The table below lists the ionisation energy and band gap of 11 films that contain aluminium, all calculated with PBE0@PBE in GPAW 26.7.0. Relaxed structures were taken from a prior step with PBE.

| crystal | crystal structure | film | ionisation energy (eV) | band gap (eV) |
|---|---|---|---|---|
| GaAlP2(11-20) | P3m1 | 3.9 Å | 6.74 | 3.593 |
| AlGa4As5(010) | Cm | 8.2 Å | 5.81 | 2.416 |
| AlIn2AsP2(11-20) | P3m1 | 8.3 Å | 6.08 | 2.691 |
| AlGaInP3(010) | Cm | 4.0 Å | 6.52 | 3.533 |
| AlP(110) | zinc blende | 9.7 Å | 6.54 | 2.350 |
| Al2SbP(11-20) | R3m | 16.6 Å | 5.43 | 1.700 |
| Al8SbAs4P2N(11-20) | – | 8 Å, N at the surface | 5.96 | 2.566 |
| AlGaInAs3(010) | Imm2 | 10.4 Å | 5.70 | 2.087 |
| AlB2N3(100) | I-4m2 | 8.2 Å | 6.86 | 3.649 |
| AlGa2As2P(11-20) | P3m1 | 4.0 Å | 6.26 | 3.228 |
| GaAlSb2(11-20) | R3m | 11.0 Å | 5.31 | 1.726 |

AlB2N3(100) has the largest band gap in the table, 3.649 eV, and Al2SbP(11-20) the smallest band gap, 1.700 eV. A tendency can be seen for the band gap to be larger in crystals whose ionisation energy is higher.

For AlP(110) and AlIn2AsP2(11-20) the tendency does not hold. With 6.54 eV, the ionisation energy of AlP(110) is higher than the 6.08 eV of AlIn2AsP2(11-20), yet its band gap, 2.350 eV, is smaller than 2.691 eV. Taken on their own, the 3 crystals that contain antimony give a mean band gap of 1.997 eV, against 2.943 eV for the rest.